The values of density of states near the Fermi level, degree of spin polarisation near the Fermi level and net spin moment per atom shown here for 8 crystals that contain manganese were obtained from calculations with r2SCAN, run in VASP. The calculations start from structures that had previously been relaxed with PBEsol. The mean atomic mass is not a result of the calculations, but follows directly from the chemical formula.

```
crystal,structure,mean atomic mass (u),DOS within 0.2 eV of the Fermi level (states/eV per atom),degree of spin polarisation (%),net moment per atom (μB)
MnFe2NiPt2,P4/mmm,102.6,0.649,51.43,1.9
DyMn2Si2,I4/mmm,65.7,0.836,60.28,1.8
MnCo3Ni,R3m,58.1,0.900,56.36,1.8
Mn5Al2,R-3m,47.0,0.829,60.43,1.2
Mn3Ni2AgP3,Amm2,53.7,0.657,31.37,1.0
MnAu5,Cmmm,173.3,0.331,19.15,0.7
MnAl2Pt4Ir,R-3m,135.2,0.525,0.75,0.5
MnMoB2,I-4m2,43.1,0.329,21.28,0.5
```

Separating the table into crystals that contain nickel and those that do not gives mean net spin moments per atom of 1.6 μB for the 3 in the first group and 0.9 μB for the rest. Crystals with a larger net spin moment per atom tend to have a higher degree of spin polarisation near the Fermi level as well, though not in every case. The tendency does not hold for MnFe2NiPt2 and Mn5Al2. Although the net spin moment per atom of MnFe2NiPt2 is larger (1.9 μB compared with 1.2 μB), its degree of spin polarisation near the Fermi level of 51.43 % is lower than the 60.43 % of Mn5Al2.